All values of volume per atom, band gap and density in this table come from PBE+D3 calculations performed with Quantum ESPRESSO 7.5 on 10 crystals that contain aluminium.

```
crystal,volume per atom (Å³),band gap (eV),density (g/cm³)
GaAlN2 (P3m1),11.03,2.823,4.69
GaAlN2 (P-4m2),11.04,2.753,4.69
AlB3N4 (Pmm2),10.37,2.582,2.31
Al3Ga2InN6 (P31m),11.65,2.123,4.98
Al3GaIn2N6 (P31m),12.33,1.504,5.21
Al4Sb3P (P-43m),26.98,0.835,3.88
Al4P3N (P-43m),17.43,0.567,2.56
AlB3As4 (Pmm2),20.16,0.399,3.70
AlIn (WC type),21.75,0.000,5.41
ZnAl (WC type),15.32,0.000,5.00
```

At the upper end of the range of volume per atom lies Al4Sb3P with 26.98 Å³, and at the lower end AlB3N4 with 10.37 Å³. There is a general tendency for the band gap to be smaller where the volume per atom is larger.

Compared with ZnAl, Al4Sb3P has a larger volume per atom (26.98 Å³ vs. 15.32 Å³) and still a larger band gap (0.835 eV vs. 0.000 eV), contrary to the trend. Averaged over the 6 entries that contain nitrogen, the volume per atom is 12.31 Å³, whereas the remaining crystals average 21.05 Å³.